Listed below are 9 lead-doped crystals together with their substitution energy, distance to the site's neighbours and change in volume per atom, each obtained from a PET-MAD-S 1.6 calculation in UPET.

```json
[
  {"crystal": "Li2AlAg", "crystal structure": "F-43m", "defect": "Pb-doped, cell of 32 atoms", "substitution energy (eV)": -0.200, "mean distance to neighbours (Å)": 2.8405, "change in volume (%)": 2.73},
  {"crystal": "SrPtAs", "crystal structure": "P6_3/mmc", "defect": "Pb-doped, cell of 24 atoms", "substitution energy (eV)": 1.382, "mean distance to neighbours (Å)": 2.7329, "change in volume (%)": 2.55},
  {"crystal": "AlGa3SbAs3", "crystal structure": "Amm2", "defect": "Pb-doped, cell of 32 atoms", "substitution energy (eV)": 1.691, "mean distance to neighbours (Å)": 2.7409, "change in volume (%)": 2.52},
  {"crystal": "InAgS2", "crystal structure": "Fdd2", "defect": "Pb-doped, −1% biaxial strain in the (110) plane, cell of 32 atoms", "substitution energy (eV)": 0.447, "mean distance to neighbours (Å)": 2.8058, "change in volume (%)": 2.37},
  {"crystal": "ScInN2", "crystal structure": "Pmm2", "defect": "Pb-doped, cell of 24 atoms", "substitution energy (eV)": 2.053, "mean distance to neighbours (Å)": 2.3447, "change in volume (%)": 1.66},
  {"crystal": "InCuSe2", "crystal structure": "I-42d", "defect": "Pb-doped, cell of 32 atoms", "substitution energy (eV)": 1.139, "mean distance to neighbours (Å)": 2.8454, "change in volume (%)": 1.61},
  {"crystal": "In2Ag3Sn", "crystal structure": "P4/mmm", "defect": "Pb-doped, cell of 24 atoms", "substitution energy (eV)": 0.371, "mean distance to neighbours (Å)": 3.1368, "change in volume (%)": 1.57},
  {"crystal": "Ta2Al5Ag", "crystal structure": "P4/mmm", "defect": "Pb-doped, cell of 32 atoms", "substitution energy (eV)": 0.286, "mean distance to neighbours (Å)": 2.8875, "change in volume (%)": 1.19},
  {"crystal": "Ti2InN", "crystal structure": "P6_3/mmc", "defect": "Pb-doped, cell of 32 atoms", "substitution energy (eV)": 0.745, "mean distance to neighbours (Å)": 3.0503, "change in volume (%)": 0.64}
]
```

The distance to the site's neighbours and the change in volume per atom broadly move in opposite directions: entries whose distance to the site's neighbours is larger mostly have a change in volume per atom that is smaller. Pb-doped Li2AlAg and Pb-doped ScInN2 illustrate an exception: the distance to the site's neighbours of Pb-doped Li2AlAg (2.8405 Å) is larger than that of Pb-doped ScInN2 (2.3447 Å), but the change in volume per atom of Pb-doped Li2AlAg (2.73 %) is larger than that of Pb-doped ScInN2 (1.66 %). The largest change in volume per atom in the table belongs to Pb-doped Li2AlAg (2.73 %). The smallest change in volume per atom belongs to Pb-doped Ti2InN (0.64 %). Defect energies are given for neutral defects, with atoms exchanged with the pure elements.